### Calculated minimum direct gaps of crystals that contain vanadium

The minimum direct gaps shown here for 6 crystals that contain vanadium were not measured but calculated, with G0W0@PBE as implemented in VASP 6.6.1. The atomic positions and cell shapes were taken from an earlier relaxation with PBEsol. The column for the mean atomic mass was determined by the formula of each compound, not by the calculations.

```
crystal,minimum direct gap (eV),mean atomic mass (u)
VCu3Se4 (P-43m),2.164,69.68
TaVO5 (Cm),3.408,44.56
LaV2InO8 (I-4m2),4.073,40.30
Li2TaVO6 (R3),4.154,34.18
KV2HO6 (R3),3.952,23.80
Na3VO4 (I-42m),6.476,22.99
```

In most cases, a larger minimum direct gap was accompanied by a lower mean atomic mass. A comparison of LaV2InO8 and KV2HO6 gave a contrary result: LaV2InO8 had a larger minimum direct gap (4.073 eV, against 3.952 eV for KV2HO6), but its mean atomic mass was higher (40.30 u, against 23.80 u).